### Point defects in crystals that contain zinc: distance to the site's neighbours and change in volume per atom

We calculated the distance to the site's neighbours and change in volume per atom of 13 point defects in crystals that contain zinc with PET-OMat-S. The runs were done in UPET 0.3.1. The table shows the results.

| crystal | crystal structure | defect | mean distance to neighbours (Å) | change in volume (%) |
|---|---|---|---|---|
| Zn3HgS4 | P-4m2 | Sb-doped, +1.2% biaxial strain in the (001) plane, cell of 32 atoms | 2.6743 | 1.291 |
| Sr2ZnMoO6 | I4/m | Ta-doped, cell of 40 atoms | 1.9979 | 0.775 |
| ZnO | zinc blende | 12.5% N | 1.9531 | −0.403 |
| ZnS | P6_3mc | 6.25% Sb | 2.6551 | 3.075 |
| MgZn3O4 | Pm-3m | Al-doped, cell of 32 atoms | 1.9762 | 0.084 |
| ZnHgS2 | P3m1 | Sb-doped, cell of 36 atoms | 2.6414 | 0.616 |
| MgZn3Cd2O6 | R3 | Cu-doped, cell of 24 atoms | 1.9946 | −2.963 |
| CaZn5Cd2O8 | P3m1 | 25% In | 2.1908 | 0.286 |
| NaZnSb | P4/nmm | Au-doped, cell of 24 atoms | 2.8712 | −0.769 |
| LiZnSb | P4/nmm | 12.5% Ge, +0.5% biaxial strain in the (100) plane | 2.7308 | −2.034 |
| ZnAl2 | P-3m1 | 5.56% Ga, −3% biaxial strain in the (0001) plane | 2.8344 | 0.275 |
| ZnSiN2 | R3m | Ge-doped, −1.2% biaxial strain in the (0001) plane, cell of 28 atoms | 2.2210 | 4.107 |
| Zn5SeS4 | Cm | Al-doped, cell of 30 atoms | 2.3037 | −0.080 |

Knowing the distance to the site's neighbours does not help to predict the change in volume per atom in this set. The change in volume per atom is largest for Ge-doped ZnSiN2 (4.107 %) and smallest for Cu-doped MgZn3Cd2O6 (−2.963 %). Ta-doped Sr2ZnMoO6 and Cu-doped MgZn3Cd2O6 are close in distance to the site's neighbours (1.9979 Å and 1.9946 Å). They are far apart in change in volume per atom (0.775 % and −2.963 %).